We consider 13 crystals of two elements. For each of them, formation energy and density of states near the Fermi level were calculated with PBEsol, using Quantum ESPRESSO.

| crystal | structure | formation energy (eV/atom) | DOS within 0.2 eV of the Fermi level (states/eV per atom) |
|---|---|---|---|
| Ag2W3 | Fmmm | 0.2711 | 0.5 |
| ZrTa | R-3m | 0.2444 | 1.4 |
| Au2Si | P6_3/mmc | 0.1586 | 0.3 |
| Zr2Ta3 | R-3m | 0.1245 | 1.6 |
| Cu4Au | R-3m | 0.0658 | 0.3 |
| Zn2Al3 | Immm | 0.0318 | 0.4 |
| WMo | Imma | -0.0090 | 0.5 |
| MnZn3 | Cu3Au type | -0.0163 | 0.5 |
| ScC | rock salt | -0.2035 | 0.7 |
| FeB4 | Pnnm | -0.2232 | 0.3 |
| HfAu | CsCl type | -0.4589 | 1.2 |
| TiSb | NiAs type | -0.5121 | 0.9 |
| Pd3Sn | Pmmn | -0.5200 | 0.4 |

Plotting the formation energy against the density of states near the Fermi level would give a scattered picture. In this table the two show no clear connection.